The following table collects the calculated formation energies of 11 crystals of space group F-43m. The calculations were carried out in Quantum ESPRESSO 7.5 at the PBEsol level. No calculation enters the mean atomic mass, which is given by the formula of each crystal.

| crystal | formation energy (eV/atom) | mean atomic mass (u) |
|---|---|---|
| FeCuRh4S8 | −0.530 | 56.25 |
| VAlRe2 | −0.113 | 112.59 |
| Ag8SO3 | 0.005 | 78.58 |
| MgTi4NiO8 | −2.689 | 28.75 |
| MgAgAuSn | −0.231 | 111.96 |
| NbV4Mo | −0.042 | 65.44 |
| BaLaCd4 | −0.297 | 120.98 |
| BaCaZrNbO6 | −3.078 | 45.75 |
| BaSrZrNbO6 | −3.145 | 50.51 |
| BaNaNbBiO6 | −2.139 | 55.82 |
| Al4FeHgS8 | −0.869 | 44.35 |

With respect to the formation energy, the extremes are Ag8SO3 at 0.005 eV/atom and BaSrZrNbO6 at −3.145 eV/atom. The mean atomic mass and the formation energy tend to rise together across the table. An exception is BaLaCd4 compared with Ag8SO3. Although BaLaCd4 has the higher mean atomic mass, 120.98 u against 78.58 u, its formation energy of −0.297 eV/atom is lower than the 0.005 eV/atom of Ag8SO3. A further exception is MgAgAuSn, whose mean atomic mass of 111.96 u is higher than the 65.44 u of NbV4Mo, while its formation energy of −0.231 eV/atom is lower than that of NbV4Mo (−0.042 eV/atom). A mean formation energy of −2.209 eV/atom is found for the 5 crystals that contain oxygen, and one of −0.347 eV/atom for the rest.